### Calculated surface energy and mean nearest-neighbour distance of films with (11-20) faces

Using PET-OMat-S+D3(BJ) in UPET, I worked out the surface energy and mean nearest-neighbour distance for 9 films with (11-20) faces, and these calculated values make up the table below.

| crystal | crystal structure | film | surface energy (J/m²) | mean nearest-neighbour distance (Å) |
|---|---|---|---|---|
| InAgAsI(11-20) | R3m | 6.5 Å | 0.4 | 2.64 |
| Rb2PdC2(11-20) | P-3m1 | 8.0 Å | 0.4 | 2.10 |
| In4AsP2N(11-20) | R3m | 10.2 Å | 0.6 | 2.41 |
| InBSbP(11-20) | P3m1 | 7.8 Å | 0.7 | 2.16 |
| LiScS2(11-20) | R-3m | 5.5 Å | 1.3 | 2.45 |
| Al3SbAs2(11-20) | P3m1 | 4.1 Å | 0.7 | 2.45 |
| RbKCl2(11-20) | R-3m | 11.3 Å | 0.3 | 3.13 |
| GaInN2(11-20) | P3m1 | 6.7 Å | 1.6 | 1.96 |
| Al2GaN3(11-20) | P3m1 | 9.4 Å | 2.5 | 1.86 |

The mean nearest-neighbour distance is largest for RbKCl2(11-20), at 3.13 Å, and smallest for Al2GaN3(11-20), at 1.86 Å. Broadly speaking, the mean nearest-neighbour distance falls as the surface energy rises, though there are some exceptions. LiScS2(11-20) goes against this. Its surface energy is higher than that of Rb2PdC2(11-20) (1.3 J/m² against 0.4 J/m²), yet its mean nearest-neighbour distance is larger (2.45 Å against 2.10 Å).